The effective electron mass and ionisation energy given here for 14 single layers come from PBEsol calculations in GPAW 26.7.0.

```
crystal,electron mass (mₑ),ionisation energy (eV)
NaNbCl6,1.813,7.606
MnCdCl4,0.940,6.214
AlHO2,0.659,5.730
W3MoS8,0.392,5.800
TlF,0.353,5.805
BaIn2Te4,0.309,5.667
ScSbS3,0.280,6.067
SiS2,0.275,5.519
SiGe5P6,0.257,5.671
AlCuTe2,0.196,4.511
GeSnSb4S8,0.153,5.530
BiSb5Se9,0.113,5.481
BiSb5Te6Se3,0.094,5.021
BiSb3Te6,0.091,5.074
```

Where the effective electron mass is larger, the ionisation energy is mostly higher as well. The tendency fails for AlHO2 compared with ScSbS3: effective electron mass 0.659 mₑ against 0.280 mₑ, yet ionisation energy 5.730 eV against 6.067 eV, so its ionisation energy is lower despite its larger effective electron mass. NaNbCl6 has the largest effective electron mass in the table (1.813 mₑ), BiSb3Te6 the smallest effective electron mass (0.091 mₑ).